### Point defects in crystals that contain palladium and their calculated change in volume per atom and density of states near the Fermi level

Listed below are 8 point defects in crystals that contain palladium together with their change in volume per atom and density of states near the Fermi level. These quantities were computed at the PBEsol level, and VASP was used for all calculations.

| crystal | crystal structure | defect | change in volume (%) | DOS within 0.4 eV of the Fermi level (states/eV per atom) |
|---|---|---|---|---|
| Ti2Pd3 | Cmcm | 16.7% Ag | 1.8 | 0.900 |
| PdPtIr2Si4 | Pm | 25% In | 8.0 | 0.275 |
| NiPd2PtSi4 | P4mm | 6.25% Sb, −2.4% biaxial strain in the (001) plane | 1.9 | 0.314 |
| PdPt2IrSi4 | Pm | 12.5% Ge | 1.1 | 0.238 |
| CoNiPdSi6 | P3m1 | Pt-doped, cell of 36 atoms | 1.8 | 0.205 |
| Pd2Si | P-62m | Ag-doped, cell of 27 atoms | 0.7 | 0.165 |
| PdTe | NiAs type | Se-doped, cell of 32 atoms | -0.9 | 0.517 |
| TiPd2 | I4/mmm | Hf-doped, cell of 27 atoms | 1.2 | 0.644 |

The smallest change in volume per atom is obtained for Se-doped PdTe, with -0.9 %, and the largest for PdPtIr2Si4 with 25% In, with 8.0 %. For the crystals in the table, the density of states near the Fermi level gives no clear indication of the change in volume per atom. A mean change in volume per atom of 3.7 % is obtained for the 3 crystals that contain platinum, and one of 0.9 % for the remaining crystals.